Calculated Young's modulus, effective hole mass and band gap of crystals that contain tellurium

Calculations with PBEsol in VASP provided the Young's modulus, effective hole mass and band gap of 8 crystals that contain tellurium, which are listed in the table below. Unlike the other columns, the mean atomic mass is obtained from the formula rather than from the calculations.

| crystal | Young's modulus (GPa) | hole mass (mₑ) | band gap (eV) | mean atomic mass (u) |
|---|---|---|---|---|
| SrMnTeO6 (P312) | 131.09 | 3.545 | 1.1 | 40.68 |
| Be3CdTe4 (Cm) | 71.90 | 0.355 | 1.6 | 81.23 |
| Zn2TeSe (P3m1) | 65.71 | 0.204 | 0.5 | 84.33 |
| Zn2Cd2TeSe3 (P3m1) | 50.93 | 0.191 | 0.5 | 90.01 |
| MgCd3Te2Se2 (P3m1) | 35.99 | 0.237 | 0.5 | 96.83 |
| MgCd2Te2Se (Cm) | 37.16 | 0.237 | 1.0 | 97.22 |
| NbAg3Te3S (R3m) | 34.90 | 0.381 | 0.9 | 103.92 |
| Cd4Te3S (P-43m) | 39.60 | 0.142 | 0.5 | 108.06 |

The highest Young's modulus in the table belongs to SrMnTeO6 (131.09 GPa), the lowest to NbAg3Te3S (34.90 GPa). For most pairs of crystals, the one with the higher Young's modulus has the lower mean atomic mass. The comparison of Cd4Te3S with MgCd3Te2Se2 departs from the trend: the Young's modulus is 39.60 GPa for Cd4Te3S and 35.99 GPa for MgCd3Te2Se2, but the mean atomic mass is 108.06 u and 96.83 u, so Cd4Te3S has the higher value. Splitting the table by whether the crystals contain cadmium gives a mean Young's modulus of 47.12 GPa for those 5 and 77.23 GPa for the rest.